The table lists outward shift of the neighbours and maximum shift of a host atom for 13 point defects in crystals that contain silicon, calculated with r2SCAN in VASP 6.6.1.

| crystal | crystal structure | defect | mean outward shift of neighbours (Å) | max. shift of a host atom (Å) |
|---|---|---|---|---|
| Si13Sn | R3 | Si vacancy (site 1 of 5), cell of 41 atoms | -0.310 | 0.9 |
| VSiC2 | P3m1 | Si-on-C antisite (next to 4 V), cell of 32 atoms | 0.332 | 0.7 |
| NaSi2 | P4_132 | Na-on-Si antisite, cell of 24 atoms | 0.437 | 0.7 |
| MoSi2C3 | P3m1 | C-on-Mo antisite (site 1 of 2), cell of 48 atoms | -0.414 | 0.6 |
| SiC | Imm2 | Si-on-C antisite (site 3 of 3), cell of 30 atoms | 0.288 | 0.5 |
| Si3Ge3N8 | P-6 | Si-on-N antisite (next to 3 Si), cell of 28 atoms | 0.396 | 0.4 |
| Al2SiO5 | Pnma | Si vacancy, cell of 31 atoms | 0.137 | 0.3 |
| CaSiO3 | P-1 | O vacancy (site 1 of 9), cell of 29 atoms | -0.262 | 0.3 |
| Si4Ge2SnC3 | P3m1 | Si-on-C antisite (next to 3 Si and 1 Sn), cell of 30 atoms | 0.261 | 0.3 |
| Cr6InSi | Pm-3 | In vacancy, cell of 31 atoms | -0.152 | 0.2 |
| TaSiC2 | R3m | Ta vacancy, cell of 27 atoms | 0.093 | 0.1 |
| Si2GeN4 | Pm | N vacancy (site 5 of 8), cell of 27 atoms | -0.009 | 0.1 |
| Si9Ge | Cm | Ge-on-Si antisite (site 1 of 9), cell of 30 atoms | 0.035 | 0.0 |

Outward shift of the neighbours ranges from -0.414 Å for the C-on-Mo antisite in MoSi2C3 to 0.437 Å for the Na-on-Si antisite in NaSi2. From these data, no systematic connection between outward shift of the neighbours and maximum shift of a host atom can be stated.